# Calculated surface energy and mean nearest-neighbour distance of films that contain indium

Below are surface energy and mean nearest-neighbour distance of 17 films that contain indium, all computed with MACE-MPA-0 in MACE.

<table>
<tr><th>crystal</th><th>crystal structure</th><th>film</th><th>surface energy (J/m²)</th><th>mean nearest-neighbour distance (Å)</th></tr>
<tr><td>Sc4GaIn(11-20)</td><td>P-6m2</td><td>5.0 Å</td><td>0.95</td><td>2.893</td></tr>
<tr><td>ZrMnInAu(110)</td><td>P4mm</td><td>7.4 Å</td><td>0.95</td><td>2.821</td></tr>
<tr><td>GaIn4Sb5(100)</td><td>I-4m2</td><td>9.3 Å</td><td>0.39</td><td>2.795</td></tr>
<tr><td>AlIn2Sb3(100)</td><td>I-4m2</td><td>6.9 Å</td><td>0.43</td><td>2.752</td></tr>
<tr><td>InS(010)</td><td>Pnnm</td><td>5.3 Å</td><td>0.54</td><td>2.692</td></tr>
<tr><td>Zr2InNi2(100)</td><td>P4/mbm</td><td>10.7 Å</td><td>1.71</td><td>2.637</td></tr>
<tr><td>In2AsP(11-20)</td><td>R3m</td><td>10.6 Å</td><td>0.51</td><td>2.586</td></tr>
<tr><td>InCo2Sb(100)</td><td>C2/m</td><td>6.0 Å</td><td>1.10</td><td>2.515</td></tr>
<tr><td>Al3In2As5(11-20)</td><td>R3m</td><td>4.1 Å</td><td>0.48</td><td>2.487</td></tr>
<tr><td>GaIn2P3(11-20)</td><td>P3m1</td><td>8.1 Å</td><td>0.55</td><td>2.448</td></tr>
<tr><td>InCuSe2(110)</td><td>I-42d</td><td>4.2 Å</td><td>0.32</td><td>2.432</td></tr>
<tr><td>CsInO2(11-20)</td><td>P6_3/mmc</td><td>8.5 Å</td><td>0.31</td><td>2.352</td></tr>
<tr><td>La2ScInO6(010)</td><td>P2_1/c</td><td>8.8 Å</td><td>1.04</td><td>2.147</td></tr>
<tr><td>AlInCdO4(11-20)</td><td>R3m</td><td>8.3 Å</td><td>0.81</td><td>1.984</td></tr>
<tr><td>InGaZnO4(11-20)</td><td>R3m</td><td>5.0 Å</td><td>1.09</td><td>1.959</td></tr>
<tr><td>InCu3O2(100)</td><td>P2</td><td>9.1 Å</td><td>0.42</td><td>1.911</td></tr>
<tr><td>InCuO2(10-10)</td><td>R-3m</td><td>3.9 Å</td><td>1.08</td><td>1.895</td></tr>
</table>

The highest surface energy belongs to Zr2InNi2(100) (1.71 J/m²), the lowest to CsInO2(11-20) (0.31 J/m²). Sorting by mean nearest-neighbour distance leaves the surface energy without a clear pattern. The mean nearest-neighbour distance of InCo2Sb(100) (2.515 Å) is close to that of Al3In2As5(11-20) (2.487 Å). Their surface energies, 1.10 J/m² and 0.48 J/m², are not.